Here we look at 16 point defects in crystals that contain arsenic. For each one, the substitution energy and maximum atomic spin moment were calculated with PBEsol, using VASP 6.6.1.

```
crystal     crystal structure                                                                defect  substitution energy (eV)  max. spin moment of an atom (μB)
VZn2BAs4                  I-4                                            Ge-doped, cell of 32 atoms                     −0.73                             0.296
SrMn2As2                P-3m1                                             P-doped, cell of 30 atoms                     −0.53                             2.415
Ca3VAs2C                P-6m2                                            Ta-doped, cell of 28 atoms                     −0.39                             1.807
Fe2As                  P4/nmm                                            Ni-doped, cell of 24 atoms                     −0.18                             2.105
FeAs2                    Pnnm                                            Ir-doped, cell of 24 atoms                     −0.14                             0.439
Na3AsSe3                P2_13                                             I-doped, cell of 28 atoms                     −0.04                             0.280
AsI3                        –                                     Ge-doped, sheet, cell of 32 atoms                      0.16                             0.168
MnCrAs                 P4/nmm                                            Fe-doped, cell of 24 atoms                      0.27                             2.703
CaCo2As2               I4/mmm                                            Cu-doped, cell of 25 atoms                      0.67                             0.607
Rb2Ca2SbAs               P4mm   Eu-doped, +1.5% biaxial strain in the (001) plane, cell of 24 atoms                      0.68                             6.764
Zn2CuAs2O8                P-1                                            Sn-doped, cell of 26 atoms                      1.20                             0.415
Na2Mn2AsP                P4mm                                            Sb-doped, cell of 24 atoms                      1.35                             1.724
TiAs                NiAs type  Cr-doped, −0.8% biaxial strain in the (0001) plane, cell of 36 atoms                      1.76                             2.294
Sr4As2O                I4/mmm                                            Ge-doped, cell of 35 atoms                      2.15                             0.219
ScMnAsO                P4/nmm                                            Cd-doped, cell of 32 atoms                      4.91                             1.865
AlAsN2O                    Cc                                            Hg-doped, cell of 30 atoms                      7.49                             0.245
```

Of the crystals in the table, Eu-doped Rb2Ca2SbAs has the largest maximum atomic spin moment, at 6.764 μB, and Ge-doped AsI3 has the smallest, at 0.168 μB. For these crystals, the maximum atomic spin moment and the substitution energy do not appear to be related in any clear way. If we pick out the 3 crystals that contain calcium, their average maximum atomic spin moment is 3.059 μB. For the others, it is 1.167 μB. All defects here are neutral. Their energies refer to atoms exchanged with the pure elements.